The following values of volume per atom and band gap for 10 crystals of space group I-42m that contain oxygen are calculated, not measured. The calculations used PBEsol as implemented in GPAW.

| crystal | volume per atom (Å³) | band gap (eV) |
|---|---|---|
| LaSn2O6 | 14.264 | 0.0 |
| KLaZr2O6 | 13.609 | 3.7 |
| KLaHf2O6 | 13.522 | 4.0 |
| Cu2SnO4 | 12.261 | 0.0 |
| KLaTi2O6 | 11.756 | 2.0 |
| Cu2GeO4 | 11.622 | 0.0 |
| ZrSn3O8 | 11.331 | 1.9 |
| Zr2HfNbO8 | 10.883 | 0.0 |
| ZrHf2TiO8 | 10.801 | 3.3 |
| HfTiNb2O8 | 10.422 | 0.0 |

The band gap shows no obvious dependence on the volume per atom across the table. Averaged over the 3 crystals that contain potassium, the band gap is 3.2 eV, compared with 0.7 eV for the others.

Although the volume per atom is nearly equal for Zr2HfNbO8 and ZrHf2TiO8 (10.883 Å³ against 10.801 Å³), their band gap differs markedly: 0.0 eV against 3.3 eV. Along the series KLaTi2O6 2.0 eV, KLaZr2O6 3.7 eV, KLaHf2O6 4.0 eV, in which one element is replaced by the next down its group, the band gap rises at each step. Some of the crystals here exist only on paper, and calculations of this sort cannot show which of them can be made.